For 9 point defects in crystals that contain oxygen I give here the maximum atomic spin moment, distance to the site's neighbours and change in volume per atom. The values come from my own calculations with PBEsol, run in the unnamed code.

```
crystal,crystal structure,defect,max. spin moment of an atom (μB),mean distance to neighbours (Å),change in volume (%)
LiMg6MnO8,P4/mmm,"H-doped, cell of 32 atoms",3.6,2.191,1.43
Ba2LaRuO6,P-1,"F-doped, cell of 40 atoms",1.6,2.121,0.37
GeNi2O4,spinel,"Cr-doped, cell of 28 atoms",2.5,1.995,0.66
SiGe3O8,C2,8.33% Bi,0.2,2.104,2.47
V2Mn2O7,C2/m,"F-doped, cell of 33 atoms",3.7,1.924,1.46
Ti2MnFeO6,R3,"Zr-doped, cell of 40 atoms",3.8,2.092,1.87
SrTiO3,cubic perovskite,7.14% Gd,6.7,2.166,2.27
HfO2,P4_2/nmc,12.5% Fe,3.1,1.845,-1.11
Ba2ZrO4,I4/mmm,"P-doped, cell of 35 atoms",0.4,2.485,5.00
```

I find the largest maximum atomic spin moment for SrTiO3 with 7.14% Gd and the smallest for SiGe3O8 with 8.33% Bi, at 6.7 μB and 0.2 μB respectively. Knowing the maximum atomic spin moment of a crystal in this table tells little about its distance to the site's neighbours.